Calculated densities of states near the Fermi level of crystals of space group P6_3/mmc

For this report I calculated the densities of states near the Fermi level of 13 crystals of space group P6_3/mmc, using PBE in FLEUR, and the results are gathered in the table below. The geometries come from an earlier relaxation with PBEsol. It should be said that the mean atomic mass is taken from the formula and is not an output of the calculations.

```
crystal,mean atomic mass (u),DOS within 0.2 eV of the Fermi level (states/eV per atom)
Au2Pt,196,0.50
Au2Sn,171,0.31
CuHg3,166,0.30
Au2Ge,156,0.28
Au2Si,141,0.28
La,139,1.51
Zr2TlC,100,0.31
Pt2Si3,95,0.29
Ni2Ge,63,0.60
ZnAgN,62,0.11
YAl3,42,0.34
MgCuP,40,0.11
Li3Ni,20,0.35
```

Knowing the density of states near the Fermi level of a crystal in this table does not say much about its mean atomic mass.